For 13 crystals that contain iron, the formation energy and degree of spin polarisation near the Fermi level were calculated with r2SCAN in VASP 6.6.1, and the results are collected below.

\begin{tabular}{lrrr}
\hline
crystal & structure & formation energy (eV/atom) & degree of spin polarisation (\%) \\
\hline
Fe2CoSn & F-43m & 0.0492 & 58.21 \\
FeCo3 & Cu3Au type & -0.0387 & 57.91 \\
Fe3As & Pm-3n & -0.0433 & 38.77 \\
YFeCo & Imma & -0.0994 & 38.10 \\
FeNi2Ir3Si3 & P3m1 & -0.2446 & 14.09 \\
FeB & Cmcm & -0.2641 & 48.88 \\
MnFe2NiPt2 & P4/mmm & -0.3155 & 61.08 \\
FeCu3Se2S2 & Cmm2 & -0.3428 & 86.42 \\
HfFeIr6 & Fm-3m & -0.4124 & 31.46 \\
FeRuBi2O6 & R-3m & -1.1991 & 100.00 \\
Fe3TeO6 & R3 & -1.3284 & 12.79 \\
Sr2FeBiO6 & P4/mmm & -2.0670 & 50.59 \\
BaHfFe2O6 & P4/mmm & -2.2010 & 60.71 \\
\hline
\end{tabular}

The formation energy ranges from -2.2010 eV/atom for BaHfFe2O6 up to 0.0492 eV/atom for Fe2CoSn. The degree of spin polarisation near the Fermi level does not follow the formation energy in any clear way here. These results say nothing about whether every crystal listed can be synthesised, and some are known only as computed structures.